Calculated mean nearest-neighbour distance and density of states near the Fermi level of films that contain titanium

We calculate mean nearest-neighbour distance and density of states near the Fermi level for 19 films that contain titanium with PBEsol, using the unnamed plane-wave code, and list them below.

| crystal | crystal structure | film | mean nearest-neighbour distance (Å) | DOS within 0.2 eV of the Fermi level (states/eV per atom) |
|---|---|---|---|---|
| LiTiO2(11-20) | R-3m | 5.8 Å | 1.928 | 0.35 |
| Ti9S2O7(10-11) | – | 7 Å, S at the surface | 2.012 | 0.70 |
| Ti2CrN3(001) | Immm | 13.1 Å | 2.029 | 0.38 |
| TiSb2(101) | I4/mcm | 4.3 Å | 2.770 | 0.94 |
| TiTa2Si2(100) | P4/mbm | 6.6 Å | 2.511 | 1.09 |
| TiNbB2(010) | Amm2 | 8.2 Å | 2.040 | 0.72 |
| Hf13Ti2Si10(101) | – | 8 Å, Ti at the surface | 2.583 | 0.87 |
| Ti2FeCo(110) | – | 8 Å, Co at the surface | 2.454 | 0.53 |
| TiAlCoIr(110) | – | 8 Å, Ti at the surface | 2.493 | 0.78 |
| TiSe(11-20) | NiAs type | 8.4 Å | 2.488 | 0.83 |
| TiW2(100) | Fmmm | 7.8 Å | 2.582 | 0.97 |
| ZrHfTi2N2(100) | Cmmm | 3.5 Å | 2.094 | 0.76 |
| ZrTiSn2(100) | Pmn2_1 | 4.2 Å | 2.807 | 0.90 |
| TiTaSi2Ge2(100) | C2 | 6.4 Å | 2.564 | 0.54 |
| Ti2CoNi2Si4(11-20) | P3m1 | 3.8 Å | 2.261 | 0.78 |
| TiAl2(100) | Cmmm | 7.8 Å | 2.731 | 0.76 |
| TiMoN(100) | Imma | 8.3 Å | 2.010 | 0.68 |
| Ti2TaBi(110) | – | 12 Å, Bi at the surface | 2.777 | 0.87 |
| TiNbO4(100) | Cmmm | 9.9 Å | 1.917 | 0.43 |

Across the table, densities of states near the Fermi level and mean nearest-neighbour distances mostly rise together. Exceptions exist, among them Ti2CoNi2Si4(11-20) and TiTaSi2Ge2(100). The density of states near the Fermi level of Ti2CoNi2Si4(11-20) is higher (0.78 states/eV per atom versus 0.54 states/eV per atom), while its mean nearest-neighbour distance is smaller (2.261 Å versus 2.564 Å).